Table of gap between filled and empty levels and maximum atomic spin moment for point defects in crystals that contain sulfur

Below are PBE values of gap between filled and empty levels and maximum atomic spin moment for 13 point defects in crystals that contain sulfur, all calculated with SIESTA.

| crystal | crystal structure | defect | gap between filled and empty levels (eV) | max. spin moment of an atom (μB) |
|---|---|---|---|---|
| NbCu3Se3S | R3m | Nb vacancy, cell of 31 atoms | 0.00 | 0.18 |
| KBiS2 | R-3m | Bi vacancy, cell of 27 atoms | 0.00 | 0.23 |
| Li4SiGeS6 | Cm | Mg-doped, cell of 36 atoms | 0.14 | 0.24 |
| Zn5HgTeS5 | P3m1 | Ga-doped, cell of 36 atoms | 0.00 | 0.28 |
| MoSeS | – | 8.33% P, sheet | 0.13 | 0.35 |
| SnSeS | C2 | As-doped, cell of 24 atoms | 0.00 | 0.40 |
| MgCd2S3 | I-4m2 | Sb-doped, cell of 30 atoms | 0.00 | 0.46 |
| La2PbS4 | I-42d | Sb-doped, cell of 28 atoms | 0.16 | 0.47 |
| MgZnSeS | Pmm2 | Sb-doped, cell of 32 atoms | 0.28 | 0.50 |
| GeSnS4 | – | Ge vacancy, sheet, cell of 23 atoms | 0.53 | 0.56 |
| CdS2 | Pa-3 | 6.25% Cl | 0.11 | 0.65 |
| Na2SO4 | Fddd | S vacancy, cell of 27 atoms | 1.95 | 1.47 |
| CuAgS | Cmcm | Mn-doped, +1.5% biaxial strain in the (001) plane, cell of 24 atoms | 0.26 | 3.74 |

- In most cases, the larger the gap between filled and empty levels, the larger the maximum atomic spin moment.
- Mg-doped Li4SiGeS6 runs against this trend: its gap between filled and empty levels is larger than that of Sb-doped MgCd2S3 (0.14 eV against 0.00 eV), yet its maximum atomic spin moment is smaller (0.24 μB against 0.46 μB).
- The largest maximum atomic spin moment in the table belongs to Mn-doped CuAgS (3.74 μB), the smallest maximum atomic spin moment to the Nb vacancy in NbCu3Se3S (0.18 μB).